**Table of net spin moment per atom and band gap for single layers**

This table collects our rVV10 results for the net spin moment per atom and band gap of 11 single layers. We run all calculations in the unnamed code.

| crystal | net moment per atom (μB) | band gap (eV) |
|---|---|---|
| VSnS4 | 0.13 | 0.00 |
| MnZnCl4 | 0.83 | 1.71 |
| MnCrAl2Cl4O4 | 0.58 | 0.33 |
| TiVP2Te6 | 0.31 | 0.00 |
| MnFeCl4 | 1.50 | 0.00 |
| CoMoTeO6 | 0.33 | 0.64 |
| MgTiSnTe4 | 0.07 | 0.00 |
| PtMoSeS3 | 0.00 | 0.32 |
| MnFeH4O4 | 0.91 | 0.00 |
| NiIClO8 | 0.18 | 1.02 |
| VPtSnS6 | 0.11 | 0.20 |

Averaged over the 4 crystals that contain chlorine, the band gap is 0.77 eV, against 0.17 eV for the remaining crystals. In this table, net spin moment per atom and band gap show no clear relation.